## How crystals of space group P6_222 compare: mean nearest-neighbour distance and band gap

We calculated the mean nearest-neighbour distance and band gap of 10 crystals of space group P6_222. The method was PBEsol, and the program was VASP 6.6.1. The results fill the table below. The mean atomic mass is bookkeeping. It follows from the formula of each crystal.

```
crystal  mean nearest-neighbour distance (Å)  band gap (eV)  mean atomic mass (u)
CaSO4                                 1.6320           5.84                  22.7
SiO2                                  1.6169           5.52                  20.0
CdF2                                  2.1155           3.71                  50.1
SnO2                                  1.9341           1.94                  50.2
SiSe2                                 2.3052           0.91                  62.0
MoSn2                                 2.8824           0.20                 111.1
WC2                                   2.1475           0.00                  69.3
TaSi2                                 2.5661           0.00                  79.0
Mg2Cu                                 2.6730           0.00                  37.4
VSi2                                  2.4716           0.00                  35.7
```

The mean nearest-neighbour distance and the band gap tend to move in opposite directions. Where the mean nearest-neighbour distance is larger, the band gap is usually smaller. MoSn2 and WC2 go against the trend. The mean nearest-neighbour distance is 2.8824 Å for MoSn2 and 2.1475 Å for WC2. But the band gap is 0.20 eV for MoSn2 and 0.00 eV for WC2, so it is larger for MoSn2. CdF2 and WC2 nearly match in mean nearest-neighbour distance (2.1155 Å and 2.1475 Å). Their band gap values, 3.71 eV and 0.00 eV, are far apart. On average, the band gap is 4.43 eV for the 3 crystals that contain oxygen, and 0.69 eV for the others.